# A comparison of maximum zone-centre phonon frequency without LO shift, mean nearest-neighbour distance and minimum optical phonon frequency across crystals that contain arsenic

The maximum zone-centre phonon frequency without LO shift, mean nearest-neighbour distance and minimum optical phonon frequency of 11 crystals that contain arsenic are given in the table below. None of these values is measured: each was calculated with PET-OMat-S in UPET 0.3.1.

```
crystal	max. phonon at Γ, no LO shift (cm⁻¹)	mean nearest-neighbour distance (Å)	min. optical phonon at Γ (cm⁻¹)
GaIn4Sb4As (R-3m)	116	2.9430	24
Sc5As4Se (I4/m)	239	2.7102	105
Ga2AgAs2 (Cmmm)	148	2.6985	-42
KTiAsCl2 (P-6m2)	252	2.6058	73
Ga2TlAs3 (I-4m2)	237	2.5473	37
ScAlAs2 (R3m)	321	2.5265	47
AlTlAsP (P3m1)	356	2.5188	54
Al2InAsP2 (Imm2)	419	2.4318	79
Ba2InAsO6 (P4/mmm)	691	2.1535	-354
AlAs2N3 (R3)	649	1.9086	-362
B4As2PN (P-42m)	832	1.8382	204
```

The data suggest that the mean nearest-neighbour distance tends to decrease as the maximum zone-centre phonon frequency without LO shift increases, even if not every crystal follows this. Sc5As4Se goes against this. Its maximum zone-centre phonon frequency without LO shift is higher than that of Ga2AgAs2 (239 cm⁻¹ against 148 cm⁻¹), yet its mean nearest-neighbour distance is larger (2.7102 Å against 2.6985 Å). It should be pointed out that the negative frequencies in the table are imaginary frequencies written with a minus sign. Their presence means the structure is not stable as it stands.